Table: elastic constant C12, shear modulus and elastic constant C11 of crystals that contain silicon

This table gives calculated values of the elastic constant C12, shear modulus and elastic constant C11 for 18 crystals that contain silicon. All calculations were carried out with r2SCAN in VASP.

```
crystal                C12 (GPa)  shear modulus (GPa)  C11 (GPa)
Be2SiSnSb4 (I-4)           38.97                38.37         95
BaSi2 (P4_332)             38.58                38.74         95
SiSn (wurtzite)            37.81                42.45        127
Si3As4 (P-43m)             43.63                46.52        111
Mg4SiGe (P4/mmm)           24.99                50.52        125
Si7C (P-43m)               70.94                82.81        198
PtRhSi (half-Heusler)     130.26                84.87        438
Si2C (P3m1)                32.94                93.18        258
IrSi (P2_13)              210.21                94.78        390
RuSi (P2_13)              172.75               112.37        322
RuSi (CsCl type)          153.48               116.46        549
ZrCo2Si2 (I4/mmm)         129.37               124.90        345
FeSi (CsCl type)          157.45               130.27        492
Si2SnC3 (P6_3mc)           96.61               143.76        392
Hf2SiN4 (spinel)          151.54               162.17        467
SiC (R-3m)                 77.53               177.13        498
SiC (wurtzite)            105.89               202.67        536
SiC (zinc blende)         133.51               204.44        414
```

At the top of the range for shear modulus is SiC (zinc blende), with 204.44 GPa. At the bottom is Be2SiSnSb4, with 38.37 GPa. There is a general tendency for the elastic constant C11 to rise with the shear modulus: a higher shear modulus mostly goes with a higher elastic constant C11. SiC (zinc blende) and RuSi (CsCl type) go against this tendency. The shear modulus is higher for SiC (zinc blende) (204.44 GPa) than for RuSi (CsCl type) (116.46 GPa), whereas the elastic constant C11 of SiC (zinc blende), 414 GPa, is lower than that of RuSi (CsCl type), 549 GPa. For the 6 crystals that contain carbon, the mean shear modulus comes to 150.66 GPa. For all other crystals it is 86.87 GPa.